Calculations with PBE+D3(BJ) in GPAW 26.7.0 were carried out for 8 films that contain aluminium. The resulting minimum direct gap and electron affinity are summarized in the table. The crystal structures had previously been relaxed with PBEsol.

| crystal | crystal structure | film | minimum direct gap (eV) | electron affinity (eV) |
|---|---|---|---|---|
| Al2TeC(11-20) | R3m | 5.4 Å | 0.19 | 4.18 |
| Al2InAsP2(100) | Imm2 | 4.0 Å | 2.01 | 3.68 |
| AlGa2BAs4(11-20) | P3m1 | 3.8 Å | 1.47 | 3.89 |
| AlSb(110) | zinc blende | 17.4 Å | 1.29 | 3.99 |
| AlGa2N3(010) | Imm2 | 9.5 Å | 2.29 | 3.72 |
| Al2O3(0001) | R-3c | 6.5 Å | 5.15 | 1.91 |
| AlGaInSb3(010) | Imm2 | 4.4 Å | 0.86 | 3.99 |
| Al2GaAs2P(11-20) | P3m1 | 7.9 Å | 1.42 | 4.21 |

The electron affinity is largest for Al2GaAs2P(11-20) (4.21 eV) and smallest for Al2O3(0001) (1.91 eV). In most cases, the minimum direct gap is smaller where the electron affinity is larger. An exception to this tendency is provided by Al2GaAs2P(11-20) and AlGaInSb3(010): Al2GaAs2P(11-20) has the larger electron affinity of the two (4.21 eV against 3.99 eV), yet its minimum direct gap (1.42 eV) is larger than that of AlGaInSb3(010) (0.86 eV).